## Minimum direct gap and effective hole mass across crystals of space group P3m1

The table below collects the minimum direct gap and effective hole mass for 15 crystals of space group P3m1, computed with PBEsol in Quantum ESPRESSO. Just so it's clear where the structures come from, they had been relaxed with PBE beforehand, not with the method used for these values.

| crystal | minimum direct gap (eV) | hole mass (mₑ) |
|---|---|---|
| YScGaN3 | 1.773 | 0.618 |
| Li3LaSeC | 1.714 | 1.087 |
| MgZn2SeS2 | 1.572 | 0.335 |
| MgZn5Cd2S8 | 1.467 | 0.531 |
| Zn5PbSe3S3 | 1.188 | 0.457 |
| Al2GaInN4 | 1.113 | 0.625 |
| Zn6Se5S | 1.110 | 0.263 |
| Al3GaIn2N6 | 1.000 | 0.639 |
| Mg3Cd3Se5S | 0.990 | 0.387 |
| ScInPN | 0.914 | 0.309 |
| B2PN | 0.885 | 0.322 |
| MgZn5Cd2Te8 | 0.785 | 0.248 |
| MgZn5Cd2Se8 | 0.748 | 0.322 |
| InBN2 | 0.741 | 0.341 |
| Zn3Cd3Se5S | 0.516 | 0.239 |

There's a trend here: go to a larger effective hole mass and the minimum direct gap tends to be larger too. One exception is Al3GaIn2N6 against MgZn2SeS2: Al3GaIn2N6 has the larger effective hole mass (0.639 mₑ against 0.335 mₑ), yet its minimum direct gap is smaller, 1.000 eV against 1.572 eV. A pair worth pointing out is YScGaN3 and Al2GaInN4, whose effective hole mass is nearly equal at 0.618 mₑ and 0.625 mₑ while their minimum direct gap clearly isn't, at 1.773 eV and 1.113 eV.